## Table of density of states near the Fermi level and work function for films with (110) faces

This table covers 9 films with (110) faces. Its columns hold the density of states near the Fermi level and work function, which we obtain from LDA calculations in SIESTA.

```
crystal       crystal structure                     film  DOS within 0.2 eV of the Fermi level (states/eV per atom)  work function (eV)
AlPt(110)             CsCl type                    8.7 Å                                                      0.361                4.78
Sn(110)                     fcc                    6.8 Å                                                      0.410                4.15
ZnGaNi2(110)                  –   8 Å, Ga at the surface                                                      0.505                4.79
Ti2IrRu(110)                  –   9 Å, Ir at the surface                                                      0.537                4.45
ZrAlRh2(110)                  –   8 Å, Zr at the surface                                                      0.667                3.83
Ti2NiRu(110)                  –   9 Å, Ni at the surface                                                      0.700                3.79
Cu3Rh(110)                    –  10 Å, Rh at the surface                                                      0.890                4.96
Fe2PdPt(110)               Pmmm                    4.3 Å                                                      0.944                5.21
Ca2Li(110)                    –   7 Å, Ca at the surface                                                      1.370                2.28
```

In this table, the work function and the density of states near the Fermi level show no clear relation. The work function is largest for Fe2PdPt(110) and smallest for Ca2Li(110): 5.21 eV against 2.28 eV.